The table below gives the Young's modulus, maximum zone-centre phonon frequency without LO shift and mean nearest-neighbour distance of 18 crystals that contain phosphorus, calculated with PET-OMat-S+D3(BJ) in UPET 0.3.1.

```
crystal,Young's modulus (GPa),"max. phonon at Γ, no LO shift (cm⁻¹)",mean nearest-neighbour distance (Å)
Cd4PTe2Br (Pmm2),27.5,327.83,2.63
Cs5SrCaP3 (I-4m2),28.2,212.37,3.42
ZrPCl (P3m1),53.4,352.56,2.57
TiPBr (P3m1),57.3,378.28,2.49
Ga2In2Sb2AsP (Pm),65.1,307.54,2.51
GaIn5As5P (P3m1),70.4,314.73,2.58
Al2In3SbP4 (Cm),80.5,425.62,2.46
Ga3SbAsP (Imm2),90.8,329.16,2.46
Al3SbAsP (Cm),93.4,418.65,2.44
NaLaMg4P4 (P2/m),94.3,349.69,2.63
AlGaIn2P4 (P-4m2),94.7,428.34,2.42
AlInP2 (P-4m2),94.8,418.91,2.42
Al3CuP2Se2 (P-4m2),95.9,453.66,2.37
Al3As2P (P6_3mc),105.5,457.11,2.41
Ga2AsP (P3m1),107.9,347.14,2.40
Al2AsP (Pm),108.8,437.21,2.39
Al5AsP4 (I-4),115.3,439.32,2.37
Al2GaP2N (I-4m2),154.1,513.04,2.15
```

- The Young's modulus ranges from 27.5 GPa for Cd4PTe2Br up to 154.1 GPa for Al2GaP2N.
- There is a general tendency for the mean nearest-neighbour distance to be smaller where the Young's modulus is higher, although the pattern is not strict.
- One departure from the trend involves NaLaMg4P4 and TiPBr. The Young's modulus is 94.3 GPa for NaLaMg4P4 and 57.3 GPa for TiPBr, whereas the mean nearest-neighbour distance is 2.63 Å and 2.49 Å respectively, so the mean nearest-neighbour distance of NaLaMg4P4 is larger despite its higher Young's modulus.

Whether every one of these crystals can actually be made is not something these calculations show. Some are known only on paper.